### Effective hole mass and band gap of crystals that contain barium

Using the unnamed code with r2SCAN+D3(BJ), we computed the effective hole mass and band gap of 13 crystals that contain barium. The table gives the values.

| crystal | structure | hole mass (mₑ) | band gap (eV) |
|---|---|---|---|
| Ba3SrO8 | Immm | 2.8 | 2.882 |
| BaPIO2 | Cmcm | 2.8 | 2.071 |
| BaSr3O8 | Immm | 2.5 | 3.266 |
| Ba3MoO6 | C2/m | 1.8 | 2.360 |
| BaSrHf2O6 | Cmmm | 1.6 | 4.229 |
| BaCaW2S8 | I-4 | 1.5 | 1.432 |
| BaSrHf2O6 | Pmc2_1 | 1.3 | 4.254 |
| Ba2SiGeN4 | I-4 | 1.0 | 2.807 |
| BaSr5O6 | P-62m | 0.9 | 3.354 |
| BaScIO2 | Cmcm | 0.8 | 3.547 |
| Ba2HfSe4 | I4/mmm | 0.8 | 0.811 |
| BaSrZn2S2O2 | Amm2 | 0.7 | 2.775 |
| BaYSe2F | P4/mmm | 0.5 | 1.966 |

For the 9 crystals that contain oxygen, the mean effective hole mass came to 1.7 mₑ, compared with 0.9 mₑ for the others. No clear trend linked the effective hole mass to the band gap in this set of crystals.